For each of 9 films with (100) faces that contain sulfur, the band gap, surface energy and electron affinity were calculated using r2SCAN as implemented in the unnamed plane-wave code, and the results are collected in the following table.

```
crystal,crystal structure,film,band gap (eV),surface energy (J/m²),electron affinity (eV)
AgSbS(100),Pnma,18.5 Å,0.43,0.3,4.4
Cu2GeSe2S(100),Cmc2_1,5.8 Å,0.92,0.2,4.3
CuAsS(100),Pnma,11.3 Å,0.31,0.5,4.1
Cd6TeS5(100),C2,6.3 Å,1.90,0.5,3.9
Zn4TeSe2S(100),I-42m,14.2 Å,1.03,0.9,3.8
BaLi2GeS4(100),I-42m,10.0 Å,2.71,0.5,3.6
SrAlGaS4(100),P4/nbm,11.0 Å,3.30,0.3,3.4
MgZn4S5(100),Imm2,7.6 Å,3.20,0.6,3.2
NaLuSeS(100),I4_1md,11.2 Å,2.64,0.4,2.7
```

- Across the table, the electron affinity is largest for AgSbS(100) (4.4 eV) and smallest for NaLuSeS(100) (2.7 eV).
- As a rule, though not in every case, the electron affinity is smaller for crystals whose band gap is larger.
- A comparison of SrAlGaS4(100) and NaLuSeS(100) runs against this tendency. SrAlGaS4(100) has the larger band gap of the two (3.30 eV against 2.64 eV), while its electron affinity (3.4 eV) is larger than that of NaLuSeS(100) (2.7 eV).